## Comparing density of states near the Fermi level and work function across films with (111) faces that contain palladium

The table lists 6 films with (111) faces that contain palladium together with their density of states near the Fermi level and work function. All values were calculated with PBE in Quantum ESPRESSO 7.5. A different method, PBEsol, was used to relax the structures first.

```
crystal,crystal structure,film,DOS within 0.2 eV of the Fermi level (states/eV per atom),work function (eV)
AuPd2(111),–,"13 Å, Au at the surface",1.33,5.188
Pd(111),–,"13 Å, Pd at the surface",2.17,5.227
Pd2Ru(111),–,"13 Å, Ru at the surface",1.64,5.279
PdRu3(111),Cu3Au type,17.5 Å,1.24,5.026
TiPd3(111),Cu3Au type,8.9 Å,0.45,4.973
Pd2Pt(111),–,"13 Å, Pt at the surface",2.14,5.735
```

The largest work function in this set belongs to Pd2Pt(111), and the smallest work function belongs to TiPd3(111). Their values are 5.735 eV and 4.973 eV. Most crystals with a higher density of states near the Fermi level also have a larger work function. This is a tendency, not a strict rule. Not every pair fits. Compare Pd(111) (density of states near the Fermi level 2.17 states/eV per atom, work function 5.227 eV) with Pd2Ru(111) (density of states near the Fermi level 1.64 states/eV per atom, work function 5.279 eV). The density of states near the Fermi level is higher for Pd(111), and yet the work function is smaller.